**Ionisation energy, electron affinity and minimum direct gap of films that contain tin**

So what we're looking at is ionisation energy, electron affinity and minimum direct gap for 14 films that contain tin, all calculated with PBE in GPAW 26.7.0.

```
crystal            crystal structure                             film  ionisation energy (eV)  electron affinity (eV)  minimum direct gap (eV)
SiGe3Sn2(11-20)                 P3m1                  8.5 Å, H-capped                    4.56                     3.8                     1.00
Sn2H(110)                          –  9 Å, H-capped, H at the surface                    4.59                     4.3                     0.34
Sn2PbS3(10-10)                 P-3m1                            3.6 Å                    4.60                     4.0                     0.57
Ge2SnTe2Se(11-20)               P3m1                            8.5 Å                    4.77                     4.1                     0.86
Si2GeSn(11-20)                  P3m1                  6.1 Å, H-capped                    5.05                     3.2                     2.04
ZnSnAsP(11-20)                   R3m                            4.1 Å                    5.31                     4.2                     1.35
BaAg2SnSe4(010)                 I222                            7.7 Å                    5.63                     4.1                     1.54
ScSnSe2I(100)                  I-4m2                            9.0 Å                    5.66                     4.3                     1.40
Sn2TeS3(010)                    Imm2                            8.0 Å                    5.71                     5.2                     0.54
Zr3Sn2O10(100)                     –           9 Å, Sn at the surface                    5.75                     5.1                     0.89
Cs2SnI4Br2(110)                 Imm2                            6.9 Å                    5.81                     4.9                     0.91
TiSnS4(110)                     Imma                            7.6 Å                    6.20                     5.6                     0.63
CsRbSnBr6(110)                 F-43m                           15.7 Å                    6.64                     5.1                     1.50
GeSnO4(010)                   P2_1/c                            9.9 Å                    7.55                     6.6                     0.99
```

The electron affinity spans from 3.2 eV for Si2GeSn(11-20) up to 6.6 eV for GeSnO4(010). If you sort by electron affinity, you'll see that the ionisation energy mostly goes up along with it, so a larger electron affinity tends to come with a higher ionisation energy. Against the trend, Sn2H(110) has a larger electron affinity than Si2GeSn(11-20), 4.3 eV against 3.2 eV, and an ionisation energy that is lower, 4.59 eV against 5.05 eV.